For 6 crystals that contain manganese, the table lists density of states near the Fermi level, net spin moment per atom and degree of spin polarisation near the Fermi level as calculated at the AM05 level in SIESTA. Before these calculations, I relaxed all structures with r2SCAN. Note on the table: the mean atomic mass is taken from the formula and is not a calculated quantity.

```
crystal   structure  DOS within 0.2 eV of the Fermi level (states/eV per atom)  net moment per atom (μB)  mean atomic mass (u)  degree of spin polarisation (%)
MnPdO2         R-3m                                                      0.544                     0.768                    48                            15.39
MnPt2Sn     Heusler                                                      0.501                     1.036                   141                            20.07
MnPd2Sn     Heusler                                                      0.454                     1.042                    97                            16.44
MnAg2Sn     Heusler                                                      0.328                     1.045                    97                            35.49
MnAu2Sn     Heusler                                                      0.295                     1.047                   142                            41.76
Sr2MnWO6      Fm-3m                                                      0.230                     0.472                    51                            23.19
```

I see a general tendency for net spin moment per atom and mean atomic mass to increase together. MnAg2Sn goes against this. Its net spin moment per atom is larger than that of MnPt2Sn (1.045 μB against 1.036 μB), yet its mean atomic mass is lower (97 u against 141 u).